# Tabulated volume per atom and minimum direct gap for crystals that contain gallium

The volume per atom and minimum direct gap of 9 crystals that contain gallium were calculated with optB88-vdW by means of SIESTA. The values are reported in the table below.

```
crystal          structure  volume per atom (Å³)  minimum direct gap (eV)
LiGaO2            P4_12_12                11.659                     3.11
ZnGaS2Cl              P2/m                20.991                     0.95
NbGaO4               P-4m2                10.599                     2.19
GaB2As3               P3m1                17.457                     0.55
Ga4As3P               Amm2                23.430                     0.24
GaS                  P-6m2                22.279                     1.32
LaGaO3    cubic perovskite                12.060                     3.51
ScGaN2                R-3m                10.699                     2.61
GaAgO2                R-3m                12.553                     1.56
```

In general, a larger volume per atom is accompanied by a smaller minimum direct gap, although the relation is not strict. Comparison of LaGaO3 with NbGaO4 shows a departure from this pattern. The volume per atom of LaGaO3 is larger (12.060 Å³ compared with 10.599 Å³), whereas its minimum direct gap is larger (3.51 eV compared with 2.19 eV). At one end of the range lies Ga4As3P, with a volume per atom of 23.430 Å³, and at the other end lies NbGaO4, with a volume per atom of 10.599 Å³.